# Calculated Fermi velocity, density of states near the Fermi level and lattice parameter c of crystals of the WC type

The table lists the Fermi velocity, density of states near the Fermi level and lattice parameter c of 10 crystals of the WC type, calculated with PBE+rVV10L in VASP 6.6.1. The mean atomic mass was obtained from the formula of each crystal, not calculated.

\begin{tabular}{lrrrr}
\hline
crystal & mean atomic mass (u) & mean Fermi velocity (×10⁵ m/s) & DOS within 0.2 eV of the Fermi level (states/eV per atom) & c (Å) \\
\hline
VC & 31 & 2.8 & 0.7 & 2.672 \\
NbC & 52 & 3.6 & 0.8 & 2.871 \\
MoC & 54 & 5.6 & 0.2 & 2.821 \\
LiRh & 55 & 4.3 & 0.8 & 4.337 \\
MoN & 55 & 6.2 & 0.6 & 2.848 \\
InNi & 87 & 5.0 & 0.6 & 3.971 \\
InCu & 89 & 10.2 & 0.3 & 4.165 \\
InAg & 111 & 11.4 & 0.3 & 4.660 \\
InAu & 156 & 10.4 & 0.4 & 3.537 \\
AuPt & 196 & 6.9 & 0.5 & 4.839 \\
\hline
\end{tabular}

AuPt has the largest lattice parameter c (4.839 Å) and VC the smallest lattice parameter c (2.672 Å). The mean atomic mass is usually higher where the lattice parameter c is larger. Exceptions exist. One is LiRh, whose lattice parameter c of 4.337 Å is larger than the 3.537 Å of InAu, while its mean atomic mass of 55 u is lower than the 156 u of InAu. Here the lattice parameter c does not rise or fall monotonically along the group: InCu 4.165 Å, InAg 4.660 Å, InAu 3.537 Å. Grouping the crystals by whether they contain carbon gives a mean lattice parameter c of 2.788 Å for the 3 that do and 4.051 Å for the others.